# Maximum shift of a host atom, gap between filled and empty levels and outward shift of the neighbours for a set of point defects in crystals that contain germanium

Below are calculated maximum shift of a host atom, gap between filled and empty levels and outward shift of the neighbours for 11 point defects in crystals that contain germanium. The calculations used r2SCAN and ran in the unnamed plane-wave code.

\begin{tabular}{lrrrrr}
\hline
crystal & crystal structure & defect & max. shift of a host atom (Å) & gap between filled and empty levels (eV) & mean outward shift of neighbours (Å) \\
\hline
SiGe6Sn5 & P31m & Sn vacancy (site 1 of 2), cell of 35 atoms & 0.47 & 0.0 & -0.41 \\
IrGeP & Pmn2\_1 & Ge-on-P antisite, cell of 24 atoms & 0.10 & 0.0 & 0.09 \\
BaLi2GeS4 & I-42m & Li vacancy, cell of 31 atoms & 0.09 & 0.0 & 0.08 \\
SiGe & P2\_1 & Si vacancy (site 1 of 8), cell of 31 atoms & 0.23 & 0.0 & -0.13 \\
SiGe13 & R3m & Ge vacancy (site 4 of 13), cell of 41 atoms & 0.37 & 0.0 & -0.31 \\
GeSn4Te5 & R-3m & Sn-on-Te antisite (site 1 of 3), cell of 30 atoms & 0.16 & 0.0 & -0.16 \\
Ge3N4 & P31c & N vacancy (site 3 of 4), cell of 27 atoms & 0.20 & 0.0 & -0.10 \\
Hf3Ge3N8 & Imm2 & N vacancy (next to 3 Ge and 1 Hf), cell of 27 atoms & 0.17 & 0.0 & 0.03 \\
Si7Ge8Sn & F-43m & Sn-on-Ge antisite (next to 3 Si and 1 Sn), cell of 32 atoms & 0.12 & 0.4 & 0.12 \\
GeSn3O8 & P2/m & Sn-on-Ge antisite, cell of 48 atoms & 0.13 & 1.9 & 0.12 \\
GeSnO4 & Cmmm & Sn-on-Ge antisite, cell of 24 atoms & 0.13 & 2.2 & 0.11 \\
\hline
\end{tabular}

Crystals with a larger maximum shift of a host atom mostly have a smaller outward shift of the neighbours. The rule is not strict, though. Not every crystal fits. The Sn-on-Ge antisite in GeSn3O8 has a larger maximum shift of a host atom than the Li vacancy in BaLi2GeS4, 0.13 Å against 0.09 Å. Yet its outward shift of the neighbours is larger, 0.12 Å against 0.08 Å.